**Table of density of states near the Fermi level and work function for films with (010) faces**

This table contains 19 films with (010) faces with their density of states near the Fermi level and work function, calculated with PBE in CP2K 2026.2. Structure relaxation was carried out with LDA prior to the calculations reported here.

| crystal | crystal structure | film | DOS within 0.2 eV of the Fermi level (states/eV per atom) | work function (eV) |
|---|---|---|---|---|
| VWO4(010) | Cmmm | 6.7 Å | 0.605 | 5.64 |
| VRuO4(010) | P2_1/c | 4.7 Å | 0.687 | 5.41 |
| PdPtSi2(010) | Pmc2_1 | 5.9 Å | 0.522 | 4.99 |
| Si4GeC(010) | Imm2 | 7.3 Å | 0.190 | 4.79 |
| TiSi2(010) | Fddd | 10.2 Å | 0.554 | 4.75 |
| TiTaW2(010) | Cmm2 | 9.0 Å | 1.206 | 4.74 |
| NbW(010) | Cmmm | 6.7 Å | 0.976 | 4.68 |
| NiPdSi2(010) | P2_1/m | 10.1 Å | 0.362 | 4.68 |
| Ta2NbN3(010) | Ima2 | 13.4 Å | 0.354 | 4.55 |
| TaSiGe(010) | Fdd2 | 8.7 Å | 0.799 | 4.54 |
| TaMo4(010) | Fmmm | 6.7 Å | 0.996 | 4.50 |
| CoNiSiGe(010) | Pmc2_1 | 5.7 Å | 0.440 | 4.44 |
| WSiGe(010) | Cmmm | 11.9 Å | 0.433 | 4.43 |
| NbWB2(010) | Amm2 | 6.4 Å | 0.479 | 4.42 |
| Al2CoCu(010) | Cmmm | 5.6 Å | 0.781 | 4.33 |
| Hf2Ti7(010) | Amm2 | 6.8 Å | 1.911 | 4.18 |
| TiTaGe2(010) | Amm2 | 4.5 Å | 0.985 | 3.60 |
| HfTiN2(010) | C2/m | 7.7 Å | 0.539 | 3.33 |
| TaNb2CN2(010) | Immm | 6.6 Å | 0.606 | 3.28 |

In this table, work function does not follow density of states near the Fermi level in any clear way. Crystals that contain titanium (5 entries) have a mean density of states near the Fermi level of 1.039 states/eV per atom, the others one of 0.588 states/eV per atom.

Density of states near the Fermi level is almost equal for NbW(010) (0.976 states/eV per atom) and TiTaGe2(010) (0.985 states/eV per atom), whereas work function is 4.68 eV and 3.60 eV respectively. Of all entries, Hf2Ti7(010) has the highest density of states near the Fermi level, at 1.911 states/eV per atom, and Si4GeC(010) the lowest, at 0.190 states/eV per atom.